The table lists the electron affinity, minimum direct gap and ionisation energy of 7 films with (0001) faces, calculated with LDA in CP2K. Before these calculations, the structures had been relaxed with r2SCAN.

| crystal | crystal structure | film | electron affinity (eV) | minimum direct gap (eV) | ionisation energy (eV) |
|---|---|---|---|---|---|
| MgTiO3(0001) | R-3 | 18.5 Å | 2.5 | 3.5 | 6.014 |
| ScInO3(0001) | R-3 | 19.1 Å | 3.7 | 2.9 | 6.564 |
| ZnSnO3(0001) | R-3 | 18.7 Å | 5.6 | 1.7 | 7.217 |
| Si2Ge2H(0001) | – | 13 Å, H-capped, H at the surface | 3.3 | 0.8 | 3.965 |
| Si2Ge2Cl(0001) | – | 13 Å, H-capped, Cl at the surface | 5.6 | 0.6 | 6.044 |
| Si2Ge2Br(0001) | – | 13 Å, H-capped, Br at the surface | 5.3 | 0.6 | 5.690 |
| Si2Ge2F(0001) | – | 13 Å, H-capped, F at the surface | 7.0 | 0.6 | 7.562 |

As a rule, the electron affinity is larger where the ionisation energy is higher, with some exceptions. Compared with Si2Ge2H(0001), MgTiO3(0001) has the higher ionisation energy (6.014 eV against 3.965 eV) and still the smaller electron affinity (2.5 eV against 3.3 eV). Si2Ge2F(0001) has the highest ionisation energy in the table (7.562 eV). The lowest belongs to Si2Ge2H(0001) (3.965 eV).